Calculated band gaps for 6 crystals that contain molybdenum (optB88-vdW, SIESTA). These calculations use geometries relaxed earlier with PBE+D3(BJ). Mean atomic mass comes straight from the formula, not from the calculations.

| crystal | mean atomic mass (u) | band gap (eV) |
|---|---|---|
| MoN (zinc blende) | 54.98 | 0.000 |
| W3MoSe8 (Pmm2) | 106.60 | 0.876 |
| TaWMo2S8 (P-6m2) | 67.76 | 0.000 |
| W3MoSe8 (P6_3/mmc) | 106.60 | 0.881 |
| W3MoSeS7 (P3m1) | 79.24 | 0.802 |
| MoSeS (Imm2) | 68.99 | 0.734 |

Where the mean atomic mass is higher, the band gap tends to be larger as well.